Values of elastic constant C12, Debye temperature and Fermi velocity for crystals of space group P4/mmm

The table lists the elastic constant C12, Debye temperature and Fermi velocity of 15 crystals of space group P4/mmm, calculated with PBEsol in the unnamed code.

| crystal | C12 (GPa) | elastic Debye temperature (K) | mean Fermi velocity (×10⁵ m/s) |
|---|---|---|---|
| In2Ir | 55.8 | 246.48 | 8.13 |
| HfTiN2 | 213.6 | 636.72 | 7.62 |
| HfZn2Al | 74.3 | 386.10 | 6.86 |
| ZrHfSiB | 153.6 | 398.27 | 6.76 |
| TiNbAsC | 174.6 | 550.18 | 5.51 |
| InNiAu2 | 135.7 | 203.81 | 5.35 |
| ZrMoN2 | 329.2 | 590.94 | 5.28 |
| TiInN2 | 126.4 | 574.59 | 4.48 |
| TiGa | 72.8 | 459.16 | 4.25 |
| AgRh3 | 109.8 | 409.28 | 4.01 |
| Cu2RuMo | 219.7 | 388.72 | 3.55 |
| AlGaIr2 | 225.8 | 300.91 | 3.47 |
| TiCrCN | 225.0 | 871.06 | 2.99 |
| TiCuRu2 | 112.1 | 409.73 | 2.85 |
| ZnNiPd2 | 70.7 | 302.05 | 2.77 |

Across these crystals, the Fermi velocity gives no clear indication of the elastic constant C12. At the extremes of Fermi velocity stand In2Ir with 8.13 ×10⁵ m/s and ZnNiPd2 with 2.77 ×10⁵ m/s. Nearly equal in Fermi velocity (5.35 ×10⁵ m/s and 5.28 ×10⁵ m/s), InNiAu2 and ZrMoN2 differ clearly in elastic constant C12 (135.7 GPa and 329.2 GPa). Averaged over the 3 crystals that contain hafnium, the Fermi velocity is 7.08 ×10⁵ m/s, against 4.39 ×10⁵ m/s for the rest.